Values of outward shift of the neighbours and defect formation energy for point defects in crystals that contain phosphorus

For each of 11 point defects in crystals that contain phosphorus, the table gives the outward shift of the neighbours and defect formation energy as calculated with PBEsol in GPAW.

| crystal | crystal structure | defect | mean outward shift of neighbours (Å) | defect formation energy (eV) |
|---|---|---|---|---|
| Al4As3P | Pmm2 | P-on-As antisite (site 1 of 2), cell of 32 atoms | −0.06 | −0.3 |
| GaAlP2 | P-4m2 | Ga-on-Al antisite, cell of 32 atoms | 0.01 | 0.4 |
| TaNbAsP | Cm | As-on-P antisite (site 1 of 2), cell of 24 atoms | 0.04 | 0.8 |
| Ta2Nb4AsP5 | Cm | As-on-P antisite (site 2 of 5), cell of 36 atoms | 0.04 | 0.8 |
| Sr3P4 | Fdd2 | P vacancy (8-fold site), cell of 27 atoms | 0.00 | 1.8 |
| SiP2 | Pa-3 | P vacancy, cell of 23 atoms | 0.05 | 2.0 |
| MgCuP | Pnma | P-on-Cu antisite, cell of 24 atoms | 0.13 | 2.4 |
| Y3InP4 | Pm-3m | P vacancy (next to 6 Y), cell of 31 atoms | 0.07 | 3.1 |
| Al2AsP | P3m1 | As vacancy (site 3 of 3), cell of 47 atoms | −0.24 | 3.7 |
| Al3InP4 | P-43m | In-on-P antisite, cell of 32 atoms | 0.20 | 3.9 |
| Al4AsP3 | Pm | As vacancy (site 1 of 2), cell of 31 atoms | −0.27 | 3.9 |

Sorting by outward shift of the neighbours does not bring the values of defect formation energy into any recognizable order. Averaged over the 5 crystals that contain arsenic, the outward shift of the neighbours is −0.10 Å. The average over the others is 0.08 Å. Energies are for neutral defects. Atoms removed or added are exchanged with the pure elements.